## Computed values for point defects in crystals that contain magnesium: maximum atomic spin moment and maximum gap near the Fermi level

Calculations with r2SCAN in VASP gave the maximum atomic spin moment and maximum gap near the Fermi level of 9 point defects in crystals that contain magnesium. The table below shows the results.

```
crystal	crystal structure	defect	max. spin moment of an atom (μB)	max. gap near the Fermi level (eV)
Cs2MgZnF6	Fm-3m	Li-doped, cell of 40 atoms	0.06	6.592
Ca2Mg4AsN3	Cm	La-doped, cell of 30 atoms	0.11	0.285
MgSiP2	I-42d	Ge-doped, cell of 40 atoms	0.28	0.699
Mg2ZnSe2S	I-4m2	20% As	0.30	1.216
MgSe	R3m	far pair of P dopants, cell of 24 atoms	0.31	2.689
MgInAg2F7	Imma	Hg-doped, cell of 44 atoms	0.36	1.690
Mg6NiO8	Fm-3m	O vacancy (6-fold site), cell of 59 atoms	0.50	1.481
Mg2Hf3O8	P6_3mc	Hf vacancy, cell of 25 atoms	0.62	3.659
MgZn5O6	C222	Cu-doped, cell of 24 atoms	0.66	0.427
```

Li-doped Cs2MgZnF6 has the largest maximum gap near the Fermi level in the table (6.592 eV). The smallest belongs to La-doped Ca2Mg4AsN3 (0.285 eV). These crystals show no clear trend in the maximum gap near the Fermi level with the maximum atomic spin moment.